**Maximum shift of a host atom and defect formation energy of point defects in crystals that contain selenium**

Maximum shift of a host atom and defect formation energy, calculated with PET-MAD-S 1.6 in UPET, for 10 point defects in crystals that contain selenium. Values are below.

| crystal | crystal structure | defect | max. shift of a host atom (Å) | defect formation energy (eV) |
|---|---|---|---|---|
| YSe | I4/mmm | Y interstitial, −2% biaxial strain in the (001) plane, cell of 33 atoms | 0.73 | 6.77 |
| HfTeSe | – | Se vacancy, sheet, cell of 35 atoms | 0.43 | 3.38 |
| Zn3SeS2 | P3m1 | Zn interstitial, cell of 37 atoms | 0.29 | 2.83 |
| MgSn2Pb2Se5 | Imm2 | Se vacancy (next to 4 Pb and 2 Sn), cell of 29 atoms | 0.37 | 2.51 |
| SnPbSe2 | R-3m | Se-on-Sn antisite, cell of 28 atoms | 0.34 | 1.87 |
| CdSe2 | Pa-3 | Se-on-Cd antisite, cell of 24 atoms | 0.08 | 1.83 |
| Ta4SeS3N4 | I4mm | S vacancy (next to 4 N, 4 S and 5 Ta), cell of 23 atoms | 0.28 | 0.96 |
| Li3PSe2S2 | Fmm2 | Se-on-S antisite, cell of 32 atoms | 0.12 | 0.41 |
| Zn2SeS | R3m | Se-on-S antisite (site 2 of 2), cell of 32 atoms | 0.09 | 0.29 |
| HgCdSe2 | P-4m2 | F interstitial, cell of 33 atoms | 0.30 | -2.06 |

The Y interstitial in YSe has the largest maximum shift of a host atom in the table, 0.73 Å. The Se-on-Cd antisite in CdSe2 has the smallest, 0.08 Å. Sorting by maximum shift of a host atom roughly sorts by defect formation energy too. A larger maximum shift of a host atom mostly goes with a higher defect formation energy. Not all pairs follow. For the F interstitial in HgCdSe2, maximum shift of a host atom is 0.30 Å and defect formation energy is -2.06 eV. For the Se-on-Cd antisite in CdSe2, maximum shift of a host atom is 0.08 Å and defect formation energy is 1.83 eV. So the larger maximum shift of a host atom comes with the lower defect formation energy here. Of these crystals, 4 contain sulfur. Their maximum shifts of a host atom average 0.20 Å, against 0.38 Å for the others. Defect energies are for atoms exchanged with the pure elements. The defects carry no charge.